This entry collects the effective electron mass, minimum direct gap, volume per atom and formation energy of 15 crystals of three elements. All values come from PBEsol calculations run in the unnamed code.

| crystal | structure | electron mass (mₑ) | minimum direct gap (eV) | volume per atom (Å³) | formation energy (eV/atom) |
|---|---|---|---|---|---|
| GaInN2 | Cm | 0.07 | 0.457 | 13.324 | -0.2388 |
| Ga2In3P5 | Imm2 | 0.07 | 0.853 | 23.149 | -0.2732 |
| MgZn4S5 | R3m | 0.18 | 2.158 | 19.840 | -0.9381 |
| Mg3Te2Se | I-4m2 | 0.19 | 2.090 | 30.787 | -0.9408 |
| Zn3TeO6 | R3 | 0.22 | 1.267 | 10.743 | -1.3120 |
| Si4SnC5 | R3m | 0.30 | 1.967 | 11.394 | 0.0434 |
| ZnSiO3 | Cm | 0.31 | 1.093 | 9.930 | -2.0526 |
| Al7GaP8 | Pm | 0.33 | 1.727 | 20.424 | -0.5523 |
| KNa2Cl3 | Immm | 0.41 | 4.882 | 24.912 | -1.8785 |
| CaLa2S4 | I-42d | 0.54 | 2.029 | 22.421 | -2.2514 |
| SnSiO4 | C2/m | 0.56 | 2.701 | 19.194 | -2.0451 |
| SiCO4 | P2_1 | 0.59 | 6.266 | 9.861 | -1.8577 |
| ZnAu2O4 | I4_1/amd | 0.70 | 1.404 | 14.124 | -0.4512 |
| TiWO5 | Pmc2_1 | 1.00 | 1.060 | 15.967 | -2.3946 |
| HfTi3O8 | P-42m | 1.81 | 2.554 | 9.959 | -3.1447 |

There is a broad tendency for the formation energy to move opposite to the effective electron mass, so that a larger effective electron mass mostly comes with a lower formation energy. Not every pair follows it, however. For ZnAu2O4 the effective electron mass is 0.70 mₑ and for ZnSiO3 it is 0.31 mₑ, so ZnAu2O4 has the larger effective electron mass, but its formation energy of -0.4512 eV/atom is higher than the -2.0526 eV/atom found for ZnSiO3. A similar exception holds for Si4SnC5 compared with MgZn4S5: with 0.30 mₑ against 0.18 mₑ, Si4SnC5 has the larger effective electron mass, but its formation energy is higher, at 0.0434 eV/atom as opposed to -0.9381 eV/atom for MgZn4S5. Taking only the 7 crystals that contain oxygen, the effective electron mass averages 0.74 mₑ, whereas the others average 0.26 mₑ.